This section reports the density, formation energy and volume per atom of 12 crystals of space group I4/mmm that contain nitrogen. The values were calculated with MACE, using MACE-MPA-0.

| crystal | density (g/cm³) | formation energy (eV/atom) | volume per atom (Å³) |
|---|---|---|---|
| ZrV2N3 | 6.36 | −1.230 | 10.2 |
| ZrTi2N3 | 5.94 | −1.710 | 10.7 |
| Mo4N3 | 9.01 | −0.251 | 11.2 |
| ZrNb2N3 | 7.66 | −1.235 | 11.5 |
| Sc3In2N5 | 5.95 | −1.032 | 12.1 |
| Ti2Nb2CN3 | 6.78 | −1.216 | 10.3 |
| Mn3N2 | 6.78 | −0.283 | 9.4 |
| Li2CN2 | 1.54 | −0.763 | 11.6 |
| Hf2TiCN2 | 10.95 | −1.569 | 11.2 |
| ZrTa2N3 | 11.92 | −1.219 | 11.5 |
| W4N3 | 16.71 | −0.071 | 11.0 |
| Hf4N3 | 13.53 | −1.605 | 13.3 |

For the crystals listed here, the volume per atom and the formation energy appear to be unrelated. The volumes per atom range from 9.4 Å³ for Mn3N2 to 13.3 Å³ for Hf4N3.